# Computed maximum atomic spin moment, degree of spin polarisation near the Fermi level and density of states near the Fermi level for crystals of space group P4/mmm

For 8 crystals of space group P4/mmm, the table gives the maximum atomic spin moment, degree of spin polarisation near the Fermi level and density of states near the Fermi level, all calculated in SIESTA at the PBEsol level. These calculations start from structures that were relaxed with r2SCAN beforehand. Calculations like these don't show whether all of these crystals can actually be made, and some of them exist only on paper.

```
crystal	max. spin moment of an atom (μB)	degree of spin polarisation (%)	DOS within 0.2 eV of the Fermi level (states/eV per atom)
Sr2NbFeO6	3.3	39	0.27
NbFePb2O6	3.4	44	0.27
Sr2TaRuO6	0.7	33	0.28
Ba2ZrRuO6	1.3	8	0.35
SrLaFe2O5	3.3	52	0.45
LuFe2BiO6	2.6	61	0.52
BaHfFe2O6	2.4	62	0.63
MnFePt6	3.8	1	0.80
```

There is no clear connection between the degree of spin polarisation near the Fermi level and the maximum atomic spin moment for these crystals. Among these, MnFePt6 has the largest maximum atomic spin moment (3.8 μB) and Sr2TaRuO6 has the smallest maximum atomic spin moment (0.7 μB).